Crystals of three elements: volume per atom and formation energy

Listed here are 20 crystals of three elements together with their volume per atom and formation energy. The values come from PBEsol calculations run in VASP.

```
crystal	structure	volume per atom (Å³)	formation energy (eV/atom)
RhSbS	P2_13	18.0	-0.652
Ge4SeS3	Pm-3m	19.7	-0.250
NiPtW2	Pmm2	14.1	-0.109
ScBN2	Pna2_1	9.0	-1.294
Ag3BiO3	R3c	16.2	-0.446
In2Cd3O6	R3m	15.0	-1.282
Ti3MoN2	Pc	12.1	-1.237
Cd3Cu7Ag2	P-4m2	14.3	0.070
CoAgMo6	Pm-3	14.8	0.238
Mn2CrSi	Heusler	10.6	-0.410
Si2GeO6	C222	14.7	-2.460
NbCrGe	P-62m	14.3	-0.330
LuMg6Sc	P-6m2	23.1	-0.021
FeNiPt2	Cmmm	13.1	-0.165
AgBiO2	P4mm	14.9	-0.630
Ta3MoSe6	R3	19.8	-0.537
Y2NiO4	I4/mmm	11.9	-2.825
In2TeS2	I4_1md	31.1	-0.450
ErHgSn	half-Heusler	26.7	-0.555
RbBr2F	P4/mmm	29.3	-1.475
```

The volume per atom ranges from 9.0 Å³ for ScBN2 to 31.1 Å³ for In2TeS2. The formation energy does not follow the volume per atom in any clear way across this set. Compare Si2GeO6 (volume per atom 14.7 Å³, formation energy −2.460 eV/atom) with AgBiO2 (volume per atom 14.9 Å³, formation energy −0.630 eV/atom): the first property is nearly equal, the second is not.